Data on films with (110) faces: electron affinity, band gap and ionisation energy

All electron affinity, band gap and ionisation energy values for the 9 films with (110) faces below were calculated in GPAW at the HSE06@PBE level. The geometries were taken from an earlier relaxation with r2SCAN.

| crystal | crystal structure | film | electron affinity (eV) | band gap (eV) | ionisation energy (eV) |
|---|---|---|---|---|---|
| ZnO(110) | zinc blende | 8.0 Å | 4.5 | 2.88 | 7.39 |
| AlSb(110) | zinc blende | 13.1 Å | 3.9 | 1.27 | 5.15 |
| BeSiAs2(110) | I-42d | 3.8 Å | 4.0 | 1.98 | 6.00 |
| BeSe(110) | zinc blende | 20.1 Å | 3.2 | 3.18 | 6.42 |
| Li2S(110) | antifluorite | 22.1 Å | 1.7 | 4.42 | 6.13 |
| GaAs(110) | zinc blende | 14.3 Å | 3.9 | 1.37 | 5.26 |
| SnS2(110) | I-42d | 7.8 Å | 4.5 | 2.73 | 7.27 |
| Si3Ge(110) | Pmma | 6.9 Å, H-capped | 3.3 | 2.53 | 5.79 |
| AlAs(110) | zinc blende | 8.0 Å | 3.9 | 1.86 | 5.78 |

There is a general tendency for the ionisation energy to be higher in crystals whose band gap is larger. This is not without exceptions. Li2S(110), whose band gap of 4.42 eV is larger than that of ZnO(110) (2.88 eV), has an ionisation energy of 6.13 eV, which is lower than the 7.39 eV of ZnO(110). Of all the crystals in the table, Li2S(110) shows the largest band gap (4.42 eV) and AlSb(110) the smallest (1.27 eV).